The table below lists the band gaps I have calculated so far for 8 crystals of space group R3m, using MVS in VASP 6.6.1. The crystal structures used here had already been relaxed with HSE06 before I ran these calculations. I list the mean atomic mass for reference. It comes from the chemical formula, not from the calculations.

```
crystal      band gap (eV)  mean atomic mass (u)
Cu4Se3C4SN4            2.7                 39.20
KNbO3                  3.0                 36.00
RbNbO3                 3.4                 45.27
AgCSN                  3.1                 41.49
AgTeCN                 2.5                 65.37
GaCdSbTe               1.4                107.87
AlCdSbTe               2.3                 97.19
ScInSe2                0.2                 79.43
```

I see a general tendency for a larger band gap to go with a lower mean atomic mass. The trend does not hold for RbNbO3 and Cu4Se3C4SN4. Although the band gap of RbNbO3 is larger (3.4 eV compared with 2.7 eV), its mean atomic mass of 45.27 u is higher than the 39.20 u of Cu4Se3C4SN4. Of the crystals in the table, RbNbO3 has the largest band gap (3.4 eV) and ScInSe2 the smallest band gap (0.2 eV).